For 8 crystals of space group P4_2/mmc, we collect here the lattice parameter c, maximum zone-centre phonon frequency without LO shift and mean nearest-neighbour distance as calculated with LDA using SIESTA.

| crystal | c (Å) | max. phonon at Γ, no LO shift (cm⁻¹) | mean nearest-neighbour distance (Å) |
|---|---|---|---|
| CuSe | 6.295 | 274.54 | 2.3824 |
| CuS | 5.945 | 371.91 | 2.2543 |
| PtS | 6.087 | 493.31 | 2.2972 |
| AgO | 5.469 | 506.49 | 2.1009 |
| PdO | 5.324 | 632.76 | 2.0053 |
| CoO | 5.151 | 642.34 | 1.8417 |
| ZnO | 5.298 | 662.57 | 1.9790 |
| NiO | 4.963 | 693.95 | 1.8477 |

Looking down the table, the crystals with a larger lattice parameter c mostly show a lower maximum zone-centre phonon frequency without LO shift. PtS does not fit this tendency: its lattice parameter c is larger than that of CuS (6.087 Å against 5.945 Å), yet its maximum zone-centre phonon frequency without LO shift is higher (493.31 cm⁻¹ against 371.91 cm⁻¹).